**Crystals that contain zirconium: formation energy, effective hole mass, effective electron mass and band gap**

Using VASP 6.6.1 with PBE, we computed the formation energy, effective hole mass, effective electron mass and band gap of 18 crystals that contain zirconium. The table gives the values.

| crystal | formation energy (eV/atom) | hole mass (mₑ) | electron mass (mₑ) | band gap (eV) |
|---|---|---|---|---|
| ZrCdB2O6 (R-3) | −2.49 | 1.24 | 0.66 | 3.771 |
| ZrSi3O8 (P2/m) | −2.67 | 1.80 | 0.83 | 1.313 |
| ZrMoH2O6 (R-3) | −1.79 | 0.72 | 0.65 | 1.507 |
| Sr4ZrHfO8 (P2/m) | −3.15 | 1.37 | 0.62 | 3.498 |
| Ca3Zr2HfO9 (P-3m1) | −3.19 | 1.42 | 0.60 | 3.400 |
| ZrGeO4 (P-42_1m) | −2.43 | 2.02 | 0.55 | 2.338 |
| ZrTiGe2O6 (I4mm) | −2.23 | 0.74 | 0.45 | 1.720 |
| Zr2SiN4 (I-42d) | −1.32 | 1.09 | 0.67 | 1.419 |
| BaZrAl2S6 (I-42m) | −1.17 | 0.39 | 0.65 | 0.398 |
| ZrPt2SnS8 (C2/m) | −0.60 | 0.88 | 0.39 | 0.538 |
| ZrHf2MoO8 (Amm2) | −3.00 | 1.73 | 1.15 | 0.766 |
| Zr2HfSiO8 (Pmm2) | −2.96 | 1.44 | 0.41 | 1.627 |
| Zr2TiO6 (P-3m1) | −3.17 | 0.72 | 1.86 | 1.893 |
| Zr3PtS8 (R-3m) | −1.16 | 0.67 | 0.45 | 0.474 |
| ZrHfPb2O6 (I4/m) | −2.53 | 0.81 | 0.31 | 2.214 |
| BaZr2TiPb2O9 (P3m1) | −2.70 | 1.71 | 0.99 | 2.591 |
| Sr2ZrSnO6 (Fm-3m) | −2.77 | 1.24 | 0.37 | 3.944 |
| Zr2PdPtSiGe (Pmm2) | −0.90 | 0.49 | 0.80 | 0.780 |

Zr2TiO6 came out with the largest effective electron mass, 1.86 mₑ, while ZrHfPb2O6 had the smallest effective electron mass, 0.31 mₑ. We found no clear connection between the effective electron mass and the formation energy of these crystals. We split the table into the 3 crystals that contain titanium and the rest. Their mean effective electron masses were 1.10 mₑ and 0.61 mₑ. A similar effective electron mass did not mean a similar formation energy: ZrCdB2O6 had 0.66 mₑ and −2.49 eV/atom, BaZrAl2S6 had 0.65 mₑ and −1.17 eV/atom.